Crystals that contain oxygen: band gaps

The table below lists the band gaps of 10 crystals that contain oxygen, calculated with PW91 in FLEUR. Before these calculations, all structures were relaxed using PBEsol. The mean atomic mass is not a result of the calculations. It follows directly from the chemical formula.

```
crystal                    mean atomic mass (u)  band gap (eV)
TiSnPb2O6 (P4/mmm)                         67.7           1.86
BaSnO3 (cubic perovskite)                  60.8           0.81
RbNaTa4O12 (F-43m)                         56.9           0.00
SrSbNO2 (I4/mcm)                           51.1           0.00
SnO2 (Pbcn)                                50.2           1.32
ScIn3O6 (R3)                               48.5           2.27
MgZnCd2O4 (P3m1)                           47.3           0.20
ScZnGaO4 (R3m)                             34.9           2.48
LiNbO3 (R-3c)                              29.6           2.59
Mg2ZnO3 (P-3m1)                            27.0           3.17
```

As the band gap becomes larger, the mean atomic mass mostly becomes lower, with some exceptions. TiSnPb2O6 and SrSbNO2 go against this tendency. The band gap is larger for TiSnPb2O6 (1.86 eV) than for SrSbNO2 (0.00 eV), whereas the mean atomic mass of TiSnPb2O6, 67.7 u, is higher than that of SrSbNO2, 51.1 u.